## Crystals that contain titanium: density, volume per atom, bulk modulus and Young's modulus

This table collects 11 crystals that contain titanium together with their density, volume per atom, bulk modulus and Young's modulus. The values come from calculations with SevenNet-0+D3(BJ), run in SevenNet.

```json
[
  {"crystal": "Sc4Zr2TiO12", "structure": "R-3", "density (g/cm³)": 4.53, "volume per atom (Å³)": 11.628, "bulk modulus (GPa)": 177.0, "Young's modulus (GPa)": 216},
  {"crystal": "Sr4ZrTi3O12", "structure": "Im-3m", "density (g/cm³)": 5.10, "volume per atom (Å³)": 12.646, "bulk modulus (GPa)": 172.4, "Young's modulus (GPa)": 249},
  {"crystal": "BaSrTiSnO6", "structure": "F-43m", "density (g/cm³)": 6.12, "volume per atom (Å³)": 13.236, "bulk modulus (GPa)": 160.0, "Young's modulus (GPa)": 235},
  {"crystal": "Ba4Hf2TiPbO12", "structure": "I4/mmm", "density (g/cm³)": 7.77, "volume per atom (Å³)": 14.470, "bulk modulus (GPa)": 146.0, "Young's modulus (GPa)": 221},
  {"crystal": "Sr2ZrTiO6", "structure": "Amm2", "density (g/cm³)": 5.03, "volume per atom (Å³)": 13.542, "bulk modulus (GPa)": 130.6, "Young's modulus (GPa)": 121},
  {"crystal": "TiSiN2O", "structure": "Cc", "density (g/cm³)": 2.81, "volume per atom (Å³)": 14.156, "bulk modulus (GPa)": 86.0, "Young's modulus (GPa)": 101},
  {"crystal": "Hf3TiSe8", "structure": "P1", "density (g/cm³)": 7.78, "volume per atom (Å³)": 21.601, "bulk modulus (GPa)": 60.9, "Young's modulus (GPa)": 68},
  {"crystal": "ZrTiSe2S2", "structure": "P3m1", "density (g/cm³)": 4.77, "volume per atom (Å³)": 20.947, "bulk modulus (GPa)": 45.5, "Young's modulus (GPa)": 52},
  {"crystal": "Ti2BrN2Cl", "structure": "Pmm2", "density (g/cm³)": 3.88, "volume per atom (Å³)": 17.066, "bulk modulus (GPa)": 43.8, "Young's modulus (GPa)": 67},
  {"crystal": "HfTiBr2N2", "structure": "P2_1/m", "density (g/cm³)": 5.93, "volume per atom (Å³)": 19.328, "bulk modulus (GPa)": 41.9, "Young's modulus (GPa)": 62},
  {"crystal": "Hf2Ti2BrN4Cl3", "structure": "Pm", "density (g/cm³)": 5.24, "volume per atom (Å³)": 18.358, "bulk modulus (GPa)": 38.3, "Young's modulus (GPa)": 60}
]
```

Crystals with a higher Young's modulus mostly have a higher bulk modulus as well. BaSrTiSnO6 and Sc4Zr2TiO12 go against this. With 235 GPa, BaSrTiSnO6 has the higher Young's modulus (for Sc4Zr2TiO12 it is 216 GPa), but the bulk modulus of BaSrTiSnO6, 160.0 GPa, is lower than that of Sc4Zr2TiO12, 177.0 GPa. Averaged over the 6 crystals that contain oxygen, the bulk modulus is 145.3 GPa. Over all the others, it is 46.1 GPa. The highest bulk modulus belongs to Sc4Zr2TiO12 (177.0 GPa), and the lowest to Hf2Ti2BrN4Cl3 (38.3 GPa).